**Results for films with (001) faces that contain oxygen: surface energy and mean nearest-neighbour distance**

The surface energy and mean nearest-neighbour distance in this table rest on calculations with MACE-MPA-0 in MACE 0.3.16 and cover 9 films with (001) faces that contain oxygen.

```
crystal        crystal structure    film  surface energy (J/m²)  mean nearest-neighbour distance (Å)
CdO(001)               rock salt   9.4 Å                  0.524                                 2.38
BaCuO2(001)                 Cmcm   8.0 Å                  0.555                                 2.08
Ca2CuO3(001)                Immm  18.1 Å                  0.725                                 2.08
LaTaO4(001)               P2_1/c   3.8 Å                  0.750                                 1.97
YNbO4(001)                  P2/c   7.9 Å                  0.817                                 1.97
ZrGeO4(001)               I4_1/a  10.5 Å                  0.890                                 1.86
Y2ZrCdO6(001)             P2_1/c   5.8 Å                  1.008                                 2.09
AlGaO3(001)                 C2/m  11.1 Å                  1.047                                 1.80
ZrTiO4(001)                 P2_1   5.1 Å                  1.867                                 1.95
```

- The table places ZrTiO4(001) at the top in surface energy with 1.867 J/m² and CdO(001) at the bottom with 0.524 J/m².
- As a rule, the mean nearest-neighbour distance is smaller where the surface energy is higher, with some exceptions.
- One exception involves Y2ZrCdO6(001) and LaTaO4(001). The surface energy of Y2ZrCdO6(001) (1.008 J/m²) exceeds that of LaTaO4(001) (0.750 J/m²), while its mean nearest-neighbour distance (2.09 Å) is larger than that of LaTaO4(001) (1.97 Å).